Below are the defect formation energy and density of states near the Fermi level of 7 point defects in crystals that contain bromine. All values come from calculations with PBEsol in VASP.

```
crystal   crystal structure                                     defect  defect formation energy (eV)  DOS within 0.4 eV of the Fermi level (states/eV per atom)
NaYAsBr              P4/mmm           Y interstitial, cell of 33 atoms                          2.29                                                      0.201
Cd2AsBr                P3m1               Br vacancy, cell of 35 atoms                          2.46                                                      0.157
RbTiPBr2              P-6m2         Ti-on-P antisite, cell of 35 atoms                          2.69                                                      0.436
K2OsBr6               Fm-3m               Os vacancy, cell of 35 atoms                          3.07                                                      0.676
InSnPBr                 R3m         Sn-on-P antisite, cell of 28 atoms                          0.55                                                      0.372
ScV2BrN2              P-6m2                N vacancy, cell of 23 atoms                          3.73                                                      0.729
La2C2IBr                  –  Br-on-I antisite, sheet, cell of 24 atoms                         -0.54                                                      0.273
```

Crystals with a higher defect formation energy tend to have a higher density of states near the Fermi level as well, though not without exception. An exception can be seen in the Br vacancy in Cd2AsBr and the Sn-on-P antisite in InSnPBr. With a defect formation energy of 2.46 eV against 0.55 eV, the Br vacancy in Cd2AsBr has the higher defect formation energy, and still its density of states near the Fermi level is lower: 0.157 states/eV per atom against 0.372 states/eV per atom for the Sn-on-P antisite in InSnPBr. No crystal in the table has a density of states near the Fermi level above that of the N vacancy in ScV2BrN2, which is 0.729 states/eV per atom, and none has one below that of the Br vacancy in Cd2AsBr, which is 0.157 states/eV per atom. We consider neutral defects only, and the energies assume that atoms are exchanged with the pure elements.